A table of calculated maximum zone-centre phonon frequency without LO shift and electronic permittivity for crystals of space group R-3m

Using VASP and PBE, we determined the maximum zone-centre phonon frequency without LO shift and electronic permittivity of 10 crystals of space group R-3m. The table summarizes these results.

| crystal | max. phonon at Γ, no LO shift (cm⁻¹) | electronic relative permittivity |
|---|---|---|
| BaMgSe2 | 227 | 6.404 |
| LiBiO2 | 406 | 6.234 |
| NaYbSe2 | 182 | 5.925 |
| YAgO2 | 448 | 5.441 |
| LaCuO2 | 621 | 4.759 |
| MgZnO2 | 522 | 4.067 |
| SrMgBr4 | 252 | 3.657 |
| NaYO2 | 467 | 3.576 |
| Na2BrCl | 196 | 2.669 |
| KNaF2 | 274 | 1.937 |

The calculations placed LaCuO2 at the top of the range in maximum zone-centre phonon frequency without LO shift, with 621 cm⁻¹, and NaYbSe2 at the bottom, with 182 cm⁻¹. No clear relation between the maximum zone-centre phonon frequency without LO shift and the electronic permittivity was found in this table. For the 5 crystals that contain oxygen, the mean maximum zone-centre phonon frequency without LO shift came to 493 cm⁻¹. For the remaining crystals it came to 226 cm⁻¹.